# Maximum gap near the Fermi level and substitution energy for a set of arsenic-doped crystals

Below are maximum gap near the Fermi level and substitution energy for 14 arsenic-doped crystals, as obtained from calculations with r2SCAN in VASP.

\begin{tabular}{lrrrr}
\hline
crystal & crystal structure & defect & max. gap near the Fermi level (eV) & substitution energy (eV) \\
\hline
Li2O & antifluorite & As-doped, cell of 48 atoms & 3.438 & 8.250 \\
LiMgP & half-Heusler & As-doped, cell of 48 atoms & 1.845 & 0.040 \\
Ga2Se2S & Imm2 & As-doped, cell of 45 atoms & 1.841 & 1.831 \\
ZnTe & zinc blende & As-doped, cell of 32 atoms & 1.792 & 1.218 \\
MoS2 & – & As-doped, sheet, cell of 36 atoms & 1.617 & 2.195 \\
MnCN2 & R-3m & As-doped, cell of 32 atoms & 1.433 & 3.514 \\
ZnS & P6\_3mc & As-doped, cell of 32 atoms & 1.166 & 4.288 \\
Ba4Se3S5 & P1 & As-doped, cell of 36 atoms & 0.785 & 1.596 \\
Ta2O5 & Cmmm & As-doped, cell of 28 atoms & 0.774 & 6.972 \\
Cd3TeSe2 & P3m1 & As-doped, cell of 54 atoms & 0.664 & 1.985 \\
TiO2 & Pnma & As-doped, cell of 24 atoms & 0.606 & 7.201 \\
Cu2ZnSnS4 & I-4 & As-doped, cell of 32 atoms & 0.541 & 3.800 \\
Sr3SiO & Pnma & As-doped, cell of 40 atoms & 0.523 & -1.398 \\
Cu2GeTeS2 & Imm2 & As-doped, cell of 30 atoms & 0.241 & 1.206 \\
\hline
\end{tabular}

The substitution energy ranges from −1.398 eV for As-doped Sr3SiO to 8.250 eV for As-doped Li2O. Sorting the entries by maximum gap near the Fermi level does not produce any clear trend in substitution energy. As-doped Ba4Se3S5 and As-doped Ta2O5 have nearly the same maximum gap near the Fermi level (0.785 eV and 0.774 eV) but clearly different substitution energies (1.596 eV and 6.972 eV).